**Crystals of space group Pm-3n, calculated lattice parameter a and shear modulus**

Listed are 18 crystals of space group Pm-3n with their lattice parameter a and shear modulus, as calculated with PET-OMat-S in UPET.

| crystal | a (Å) | shear modulus (GPa) |
|---|---|---|
| Cr3Si | 4.5137 | 145 |
| Mo3Ge | 4.9550 | 113 |
| Nb3Ir | 5.1760 | 108 |
| Mn3Ga | 4.5304 | 104 |
| TiMo3 | 5.0429 | 89 |
| Nb3Co | 5.0914 | 83 |
| V3Cu | 4.7033 | 71 |
| Ta3Ge | 5.1824 | 67 |
| Nb3Ge | 5.1715 | 63 |
| Ti3Cu | 4.9918 | 61 |
| Nb3Si | 5.1272 | 58 |
| Ti3Ge | 5.0454 | 47 |
| Ta3Ga | 5.1985 | 45 |
| Hf3Ge | 5.4383 | 44 |
| LiTa3 | 5.1622 | 44 |
| Nb3Bi | 5.3968 | 37 |
| MgNi3O4 | 5.3871 | 34 |
| TiGe3 | 5.1573 | 14 |

Where the shear modulus is higher, the lattice parameter a is mostly smaller. One exception is Nb3Ir compared with Ti3Cu: its shear modulus is higher (108 GPa against 61 GPa), but its lattice parameter a is larger (5.1760 Å against 4.9918 Å). The shear modulus is highest for Cr3Si, at 145 GPa, and lowest for TiGe3, at 14 GPa.